Calculated band gap and ionisation energy of films with (001) faces

This table holds calculated values of the band gap and ionisation energy for 13 films with (001) faces, obtained with HSE06@PBE in GPAW 26.7.0. We use crystal structures that were relaxed beforehand with PBEsol.

```
crystal        crystal structure                     film  band gap (eV)  ionisation energy (eV)
Hf3W2O10(001)                  –    8 Å, W at the surface            1.4                    4.33
KSbF6(001)                 Fm-3m                    4.5 Å            7.9                   11.27
AlGaO3(001)                 C2/m                   16.7 Å            3.7                    8.01
LiI(001)                       –  15 Å, Li at the surface            5.2                    6.56
PbS(001)               rock salt                   14.8 Å            1.1                    4.47
Ba2ZrO4(001)              I4/mmm                   13.4 Å            4.2                    5.00
SnO2(001)                 rutile                    6.4 Å            2.4                    8.35
MgS(001)               rock salt                   12.9 Å            3.8                    6.16
Si(001)                     C2/m          7.9 Å, H-capped            1.7                    5.36
Mg2PbSe3(001)                  –   9 Å, Mg at the surface            0.9                    5.29
HfO2(001)                   Pbca                    5.0 Å            4.9                    8.52
PtI2(001)                 P2_1/c                   10.0 Å            1.1                    6.30
ZrGeO4(001)               I4_1/a                   10.5 Å            5.8                    8.84
```

The band gap ranges from 0.9 eV for Mg2PbSe3(001) to 7.9 eV for KSbF6(001). In most cases, a crystal with a larger band gap also has a higher ionisation energy. The tendency does not hold for Ba2ZrO4(001) and PtI2(001). With 4.2 eV against 1.1 eV, Ba2ZrO4(001) has the larger band gap, yet its ionisation energy is lower: 5.00 eV against 6.30 eV.